## Volumes per atom in a set of crystals that contain chromium

Below are the volumes per atom of 10 crystals that contain chromium. We calculated them with PBEsol, using VASP. Bear in mind that the mean atomic mass is not a computed value. The formula fixes it.

| crystal | structure | mean atomic mass (u) | volume per atom (Å³) |
|---|---|---|---|
| CrRhS2O2 | Cmmm | 41.8 | 13.00 |
| VCr2N3 | P-6m2 | 32.8 | 7.99 |
| Ti2CrN3 | Immm | 31.6 | 9.01 |
| TiCrN2 | P4/mmm | 32.0 | 8.93 |
| ZrCrN2 | P4/mmm | 42.8 | 10.54 |
| CrIn6O12 | R-3 | 49.1 | 11.95 |
| Na4CrSO8 | Amm2 | 21.7 | 13.09 |
| Cr3MoO12 | I4mm | 27.7 | 14.15 |
| CrNi2S4 | spinel | 42.5 | 14.65 |
| ScCrH2 | Pmmm | 24.7 | 10.02 |

Do not look for a pattern between volume per atom and mean atomic mass here. The table shows none. For the 4 crystals that contain nitrogen, the volume per atom averages 9.12 Å³. For all the others it averages 12.81 Å³. Of all the crystals here, CrNi2S4 has the largest volume per atom: 14.65 Å³. At the other end sits VCr2N3, with 7.99 Å³.